Using the unnamed code and r2SCAN, the band gaps were calculated for 10 crystals of space group Amm2 that contain oxygen. The results are tabulated below. Structural relaxation was carried out beforehand with PBEsol, and the resulting structures were used without further change. The mean atomic mass requires no calculation beyond the chemical formula of each crystal.

```
crystal,mean atomic mass (u),band gap (eV)
ZrHfSn2Pb4O12,76.40,2.83
ZrHf3O8,62.89,4.97
ZrHf2GeO8,54.07,3.22
ZrHf2SiO8,50.36,4.06
Ba2VAsO6,49.65,0.00
TiWO5,44.53,0.00
MoSnO5,42.09,0.00
Li12Au4SO11,38.54,1.83
KScNb2O6,36.59,0.00
MoSiO5,29.15,0.00
```

Although their mean atomic masses are almost equal, at 50.36 u and 49.65 u, ZrHf2SiO8 and Ba2VAsO6 differ markedly in band gap: 4.06 eV against 0.00 eV. Taken as a whole, the entries with a higher mean atomic mass also show a larger band gap in most cases. The trend does not hold for Ba2VAsO6 and Li12Au4SO11. Although the mean atomic mass of Ba2VAsO6 is higher (49.65 u compared with 38.54 u), its band gap of 0.00 eV is smaller than the 1.83 eV of Li12Au4SO11. Another exception concerns ZrHfSn2Pb4O12 and ZrHf2SiO8. Although the mean atomic mass of ZrHfSn2Pb4O12 (76.40 u) is higher than that of ZrHf2SiO8 (50.36 u), the band gap of ZrHfSn2Pb4O12 (2.83 eV) is smaller than that of ZrHf2SiO8 (4.06 eV). A mean band gap of 3.77 eV is found for the 4 crystals that contain zirconium, against 0.30 eV for all other entries.

Calculations of this kind do not show whether all of these crystals can be made, and some of them exist only on paper.